For 9 crystals of space group Cmcm that contain silicon, we calculate the density and lattice parameter c with optB88-vdW, running the calculations in CP2K, and collect the results in the table below.

| crystal | density (g/cm³) | c (Å) |
|---|---|---|
| AuPdSi2 | 8.94 | 3.65 |
| HgPdSi2 | 8.15 | 3.71 |
| AgPdSi2 | 6.63 | 3.70 |
| YSi | 4.48 | 3.85 |
| BaSi | 4.35 | 4.13 |
| LiPdSi2 | 4.23 | 3.74 |
| NaPdSi2 | 4.13 | 3.81 |
| SrSi | 3.51 | 4.03 |
| CaSi | 2.41 | 3.89 |

Crystals with a larger lattice parameter c mostly have a lower density. The trend does not hold for YSi and LiPdSi2. The lattice parameter c of YSi (3.85 Å) exceeds that of LiPdSi2 (3.74 Å), while the density of YSi (4.48 g/cm³) is higher than the 4.23 g/cm³ of LiPdSi2. BaSi and NaPdSi2 break the pattern too. BaSi has the larger lattice parameter c, 4.13 Å against 3.81 Å, yet its density of 4.35 g/cm³ is higher than the 4.13 g/cm³ of NaPdSi2. No crystal here has a density above that of AuPdSi2, 8.94 g/cm³, and none falls below that of CaSi, 2.41 g/cm³.